## Data set: crystals of three elements and their effective hole mass and band gap

Each row of the table is one of 15 crystals of three elements. The columns give effective hole mass and band gap, calculated with LDA and the program FLEUR. The crystal structures were relaxed beforehand with PBEsol.

```
crystal           hole mass (mₑ)  band gap (eV)
BaMg2Sb2 (P-3m1)           0.221          0.827
NaMgAs (P4/nmm)            0.233          0.897
Ca2TeSe (P4/mmm)           0.315          1.510
TiSiC2 (P3m1)              0.327          1.006
BaMg2P2 (P-3m1)            0.331          1.076
HfSiC2 (P6_3mc)            0.371          0.979
Ca4As2Se (P-6m2)           0.398          1.033
ZnBeS2 (R3m)               0.459          2.643
SiSnC2 (P6_3mc)            0.511          1.602
Hg2IBr (I4mm)              0.604          1.316
ZnPbO2 (P4/nmm)            0.768          0.298
TiSi5N8 (F-43m)            0.855          3.092
YAlO3 (R-3c)               0.944          5.029
ScTaO4 (I-4m2)             1.759          2.654
YTaO4 (Cmmm)               2.287          2.661
```

Of all the crystals, YTaO4 has the largest effective hole mass, with 2.287 mₑ. At the other end stands BaMg2Sb2, with 0.221 mₑ. Compare any two crystals in the table. In most cases, the one with the larger band gap also has the larger effective hole mass. Ca2TeSe and ZnPbO2 run against this tendency. Although Ca2TeSe has the larger band gap (1.510 eV, compared with 0.298 eV for ZnPbO2), its effective hole mass of 0.315 mₑ is smaller than the 0.768 mₑ of ZnPbO2.